Below, the linear thermal expansion coefficient at 300 K and elastic constant C12 are listed for 9 crystals of the Cu3Au type. These values were obtained from calculations with PET-OMAD-S in UPET 0.3.1.

```
crystal  linear thermal expansion at 300 K (×10⁻⁶/K)  C12 (GPa)
NbIr3                                            6.0      209.5
Cu3Pd                                           13.9      145.9
ScGa3                                           19.3       49.6
VIr3                                             7.2      220.6
YIn3                                            20.8       43.5
CuMo3                                            8.5      218.6
VZn3                                            10.9       99.9
TaIr3                                            6.0      220.5
ScAl3                                           15.0       45.0
```

A tendency can be seen for the linear thermal expansion coefficient at 300 K to be smaller where the elastic constant C12 is higher. This does not hold for VIr3 and NbIr3. The elastic constant C12 of VIr3 is higher (220.6 GPa against 209.5 GPa), but its linear thermal expansion coefficient at 300 K is larger, at 7.2 ×10⁻⁶/K against 6.0 ×10⁻⁶/K. A mean elastic constant C12 of 216.9 GPa is found for the 3 crystals that contain iridium, compared with 100.4 GPa for the rest. When one element is exchanged for heavier members of the same group, as in VIr3 220.6 GPa, NbIr3 209.5 GPa, TaIr3 220.5 GPa, the elastic constant C12 does not rise or fall throughout. The elastic constant C12 is highest for VIr3 (220.6 GPa) and lowest for YIn3 (43.5 GPa).